Density and volume per atom across crystals of space group I4/mmm

Using Quantum ESPRESSO with WC, we calculated the density and volume per atom of 10 crystals of space group I4/mmm. The table summarises these values. The mean atomic mass is simply worked out from the formula, so it is not a result of the calculations.

| crystal | density (g/cm³) | mean atomic mass (u) | volume per atom (Å³) |
|---|---|---|---|
| La2CuO4 | 6.827 | 57.9 | 14.1 |
| Au3Pd5 | 14.967 | 140.4 | 15.6 |
| ZnIr2B2 | 14.201 | 94.3 | 11.0 |
| Sc2Ge2B | 4.498 | 49.2 | 18.2 |
| NbAl3 | 4.604 | 43.5 | 15.7 |
| InO | 6.017 | 65.4 | 18.1 |
| Sn | 7.469 | 118.7 | 26.4 |
| Hf2Zn | 12.253 | 140.8 | 19.1 |
| HfCo2Si2 | 8.988 | 70.5 | 13.0 |
| AlO | 2.771 | 21.5 | 12.9 |

There is a general tendency for the mean atomic mass to be higher in crystals whose density is higher. Not every pair follows this. Although La2CuO4 has a higher density than InO (6.827 g/cm³ against 6.017 g/cm³), its mean atomic mass is lower (57.9 u against 65.4 u). The atoms of InO are heavier than those of La2CuO4, yet InO is the less dense crystal. This is because its volume per atom, 18.1 Å³, exceeds that of La2CuO4, 14.1 Å³, by enough to outweigh the heavier atoms. The highest density in the table belongs to Au3Pd5 (14.967 g/cm³). The lowest density belongs to AlO (2.771 g/cm³).